## Results for maximum zone-centre phonon frequency without LO shift, lattice parameter c and elastic constant C44 of crystals with the wurtzite structure

Calculated values of the maximum zone-centre phonon frequency without LO shift, lattice parameter c and elastic constant C44 are reported here for 8 crystals with the wurtzite structure. All calculations were carried out in MACE at the MACE-MPA-0 level.

```
crystal,"max. phonon at Γ, no LO shift (cm⁻¹)",c (Å),C44 (GPa)
CdO,422,5.7968,19.27
CdSe,164,7.1884,11.23
MgTe,241,7.5126,10.37
BAs,578,5.6395,69.34
GaN,652,5.2505,83.62
GaAs,245,6.6611,25.80
InAs,206,7.1799,19.78
SnC,488,5.9162,39.96
```

The lowest elastic constant C44 was calculated for MgTe and the highest for GaN, with values of 10.37 GPa and 83.62 GPa respectively. Crystals with a larger lattice parameter c tend to have a lower elastic constant C44. One exception is given by GaAs, whose lattice parameter c (6.6611 Å) is larger than that of CdO (5.7968 Å) while its elastic constant C44 (25.80 GPa) is higher than that of CdO (19.27 GPa).